### Calculated minimum optical phonon frequency and lattice parameter a of crystals of space group P3 that contain oxygen

The table lists the minimum optical phonon frequency and lattice parameter a of 8 crystals of space group P3 that contain oxygen, calculated with MACE-MPA-0 in MACE 0.3.16. The mean atomic mass in the table was not a calculated result but followed from the formula.

\begin{tabular}{lrrr}
\hline
crystal & min. optical phonon at Γ (cm⁻¹) & a (Å) & mean atomic mass (u) \\
\hline
K4NbSbO6 & 55 & 6.152 & 39 \\
SrLi2MgAsPO8 & 44 & 5.127 & 26 \\
HfSi2GeO8 & -32 & 5.285 & 36 \\
WSi2GeO8 & -58 & 5.171 & 37 \\
SiGe2SnO8 & -78 & 5.306 & 35 \\
HfSi2PbO8 & -85 & 5.511 & 47 \\
HfSi2CO8 & -120 & 4.872 & 31 \\
K4VSbO6 & -139 & 6.096 & 35 \\
\hline
\end{tabular}

K4NbSbO6 had the highest minimum optical phonon frequency, at 55 cm⁻¹, and K4VSbO6 the lowest, at −139 cm⁻¹. Across the entries, the minimum optical phonon frequency and the mean atomic mass varied without a clear pattern between them. The table gave phonon frequencies in which negative values represented imaginary modes. These modes indicated an unstable structure in the form considered.